Here we look at 15 antimony-doped crystals. For each one, the table gives the substitution energy, change in volume per atom and distance to the site's neighbours, calculated with MACE-MPA-0+D3(BJ) using MACE 0.3.16.

| crystal | crystal structure | defect | substitution energy (eV) | change in volume (%) | mean distance to neighbours (Å) |
|---|---|---|---|---|---|
| W2TeSe3 | P3m1 | Sb-doped, cell of 24 atoms | 0.3 | 0.051 | 2.75 |
| MoTeS | P3m1 | Sb-doped, cell of 36 atoms | 0.5 | -0.086 | 2.76 |
| SnS2 | CdI2 type | Sb-doped, cell of 27 atoms | 0.9 | 0.402 | 2.60 |
| Pd3P2S8 | P-3m1 | Sb-doped, cell of 26 atoms | 1.1 | 2.373 | 2.41 |
| Ga3InTeSe3 | P3m1 | Sb-doped, cell of 32 atoms | 1.5 | 0.967 | 2.76 |
| GaInSeS | R3m | Sb-doped, cell of 28 atoms | 1.7 | 0.323 | 2.63 |
| MgCdCl4 | C2/m | Sb-doped, cell of 36 atoms | 1.9 | 2.380 | 2.69 |
| WMoS4 | R3m | Sb-doped, cell of 24 atoms | 2.1 | 3.294 | 2.73 |
| ZrHfSeS3 | P3m1 | Sb-doped, cell of 36 atoms | 2.3 | 0.116 | 2.93 |
| Hf3Se2S4 | P-3m1 | Sb-doped, cell of 36 atoms | 2.3 | 0.208 | 2.93 |
| Al8Se7S | Pm | Sb-doped, cell of 32 atoms | 2.3 | 1.125 | 2.61 |
| MgZnSeS | P3m1 | Sb-doped, cell of 36 atoms | 2.6 | 1.084 | 2.61 |
| Si3Ge3N8 | P-6 | Sb-doped, cell of 28 atoms | 2.9 | 2.329 | 1.97 |
| MgZnO2 | P4/mmm | Sb-doped, +3% biaxial strain in the (001) plane, cell of 32 atoms | 3.4 | 2.859 | 2.29 |
| ScTaSi2O8 | I-4m2 | Sb-doped, cell of 36 atoms | 6.6 | 3.950 | 1.87 |

The crystal with the largest change in volume per atom is Sb-doped ScTaSi2O8 (3.950 %), and the one with the smallest change in volume per atom is Sb-doped MoTeS (-0.086 %). Comparing any two crystals in the table, the one with the larger distance to the site's neighbours will usually have the smaller change in volume per atom. This is a general pattern rather than a rule without exceptions. One exception is given by Sb-doped WMoS4 and Sb-doped SnS2, with values of distance to the site's neighbours of 2.73 Å and 2.60 Å and values of change in volume per atom of 3.294 % and 0.402 %. Here the crystal with the larger distance to the site's neighbours, Sb-doped WMoS4, has the larger change in volume per atom. On average, the change in volume per atom is 0.553 % for the 7 crystals that contain selenium and 2.188 % for all the others. The defects here are neutral, and their energies are given for atoms exchanged with the pure elements.